## Band gap and maximum atomic spin moment of single layers

Below are the band gap and maximum atomic spin moment of 7 single layers. None of these values is measured: each was calculated with LDA, using CP2K. Each crystal structure was first relaxed with PBE, and the calculations were then performed on the relaxed structures.

| crystal | band gap (eV) | max. spin moment of an atom (μB) |
|---|---|---|
| MnFeP2Se6 | 0.31 | 4.5 |
| Cr2SiGeSe6 | 0.90 | 3.4 |
| CrSiTeS2 | 0.92 | 3.4 |
| Cr4Si2GeSnSe12 | 0.78 | 3.4 |
| Cr2Si2Te5S | 0.58 | 3.5 |
| CrSiS3 | 0.85 | 3.3 |
| Cr2Si2TeS5 | 0.91 | 3.3 |

The band gap ranges from 0.31 eV for MnFeP2Se6 to 0.92 eV for CrSiTeS2. Crystals with a larger maximum atomic spin moment tend to have a smaller band gap, although the trend is not perfect. Compare CrSiTeS2 with CrSiS3: CrSiTeS2 has the larger maximum atomic spin moment (3.4 μB against 3.3 μB) but the larger band gap (0.92 eV against 0.85 eV).